**Results for crystals that contain nickel: maximum zone-centre phonon frequency without LO shift and mean nearest-neighbour distance**

Calculations with SevenNet-0, run in SevenNet, provide the maximum zone-centre phonon frequency without LO shift and mean nearest-neighbour distance of the 17 crystals that contain nickel below. Unlike the other columns, the mean atomic mass follows directly from the formula, not from the calculations.

\begin{tabular}{lrrrr}
\hline
crystal & structure & max. phonon at Γ, no LO shift (cm⁻¹) & mean atomic mass (u) & mean nearest-neighbour distance (Å) \\
\hline
NiCu2S3 & P-6m2 & 382 & 47 & 2.2019 \\
VCo2NiSi2 & Pmc2\_1 & 441 & 47 & 2.3030 \\
Ni3Si5Sb & P3m1 & 371 & 49 & 2.3422 \\
Al4CoNiRu2 & R-3m & 314 & 53 & 2.5229 \\
NiPdB & Pmn2\_1 & 559 & 59 & 2.0060 \\
Ni7PtSi4 & Pmm2 & 421 & 60 & 2.3392 \\
CoNiCu2 & Imm2 & 258 & 61 & 2.4940 \\
Ni3PdGe4 & Pm & 253 & 72 & 2.4001 \\
MnFeNi5Pt & Pmmm & 265 & 75 & 2.4906 \\
Fe2Ni5Pt & Pmmm & 249 & 75 & 2.4876 \\
InNi2Sb & P-6m2 & 215 & 88 & 2.5438 \\
V4CoNiPt2 & Pm & 245 & 89 & 2.5122 \\
BaZrNi2Sb2 & R3m & 236 & 98 & 2.6896 \\
CoNiPt & P4/nmm & 277 & 104 & 2.5145 \\
Mn3Ni2Pt3 & P4mm & 332 & 108 & 2.5357 \\
NiPt7Si6Ge2 & Pm & 378 & 109 & 2.4289 \\
NiPtRu2 & P3m1 & 261 & 114 & 2.5924 \\
\hline
\end{tabular}

No crystal here exceeds NiPdB in maximum zone-centre phonon frequency without LO shift (559 cm⁻¹), and none falls below InNi2Sb (215 cm⁻¹). As a rule, the maximum zone-centre phonon frequency without LO shift is lower where the mean nearest-neighbour distance is larger, with some exceptions. One exception involves Mn3Ni2Pt3 and Ni3PdGe4. The mean nearest-neighbour distance of Mn3Ni2Pt3 (2.5357 Å) exceeds that of Ni3PdGe4 (2.4001 Å), while its maximum zone-centre phonon frequency without LO shift (332 cm⁻¹) is higher than that of Ni3PdGe4 (253 cm⁻¹). Among the crystals that contain silicon, 4 in number, the maximum zone-centre phonon frequency without LO shift averages 403 cm⁻¹. Among the rest it averages 296 cm⁻¹.